### Surface energy and mean nearest-neighbour distance for a set of films with (001) faces

Using rigid-ion Morse in LAMMPS 22 Jul 2025, we obtain the surface energy and mean nearest-neighbour distance of 18 films with (001) faces. The table below lists the results.

```
crystal        crystal structure    film  surface energy (J/m²)  mean nearest-neighbour distance (Å)
Al2Si2O7(001)               C2/c   8.8 Å                  2.382                               1.6062
MgSiO3(001)                 C2/c   9.8 Å                  1.549                               1.6593
Al2O3(001)                  C2/m   5.4 Å                  1.908                               1.6997
ZrSiO4(001)               I4_1/a  13.3 Å                  1.734                               1.7190
LiAlO2(001)             P4_12_12   4.7 Å                  2.003                               1.7202
MgTi2O5(001)                Cmcm  15.0 Å                  1.414                               1.8560
GeSnO4(001)               P2_1/c   7.7 Å                  1.949                               1.8642
TiO2(001)                   Pbcn   7.3 Å                  1.720                               1.8776
Li2O(001)                   Pnma   8.7 Å                  0.836                               1.9505
ZrO2(001)               P4_2/mnm   4.8 Å                  3.087                               2.0211
SnO2(001)                  Fd-3m   9.0 Å                  1.313                               2.0249
MgZnO2(001)             I4_1/amd   4.3 Å                  1.050                               2.0835
MgO(001)               rock salt  10.6 Å                  1.109                               2.1157
CoO(001)               rock salt  12.5 Å                  1.000                               2.1178
Ba2SnO4(001)              I4/mmm  19.8 Å                  0.619                               2.2598
CaO(001)               rock salt   4.8 Å                  0.812                               2.3875
SrO(001)               rock salt  15.4 Å                  0.590                               2.5726
BaO(001)               rock salt  14.0 Å                  0.576                               2.7505
```

In most cases, a crystal with a higher surface energy has a smaller mean nearest-neighbour distance. Compared with MgSiO3(001), ZrO2(001) has a higher surface energy, 3.087 J/m² against 1.549 J/m², but a mean nearest-neighbour distance that is larger, 2.0211 Å against 1.6593 Å. BaO(001) has the largest mean nearest-neighbour distance in the table, 2.7505 Å, and Al2Si2O7(001) has the smallest, 1.6062 Å.